We used VASP with PBE to calculate the electron affinity and band gap of 12 films with (100) faces, and the table summarizes what came out. All structures were relaxed with PBEsol before these calculations.

| crystal | crystal structure | film | electron affinity (eV) | band gap (eV) |
|---|---|---|---|---|
| InHO2(100) | Pmn2_1 | 9.9 Å | 4.72 | 1.75 |
| IrSbTe(100) | Pca2_1 | 6.4 Å | 4.36 | 0.45 |
| SrZnNF(100) | P4/nmm | 5.5 Å | 2.73 | 0.73 |
| Zr2SO3(100) | – | 10 Å, S at the surface | 5.15 | 1.42 |
| AlInO3(100) | C2/m | 18.9 Å | 4.04 | 2.59 |
| AlGaInSb3(100) | Imm2 | 11.1 Å | 4.06 | 0.49 |
| LaYV2O8(100) | I-4m2 | 10.9 Å | 4.27 | 2.77 |
| HfTiO4(100) | I-4m2 | 3.9 Å | 3.47 | 3.72 |
| MgZn4S5(100) | I-4 | 4.3 Å | 4.11 | 2.23 |
| TiSiO4(100) | Cmmm | 9.4 Å | 6.72 | 0.73 |
| LaTaSi2O8(100) | I-4m2 | 10.3 Å | 3.89 | 3.07 |
| In2BAsP2(100) | I-4m2 | 3.8 Å | 4.02 | 0.27 |

At one end of the range sits TiSiO4(100), whose electron affinity is 6.72 eV, and at the other end sits SrZnNF(100), with 2.73 eV. Sorting the crystals by band gap gives no clear ordering of the electron affinity.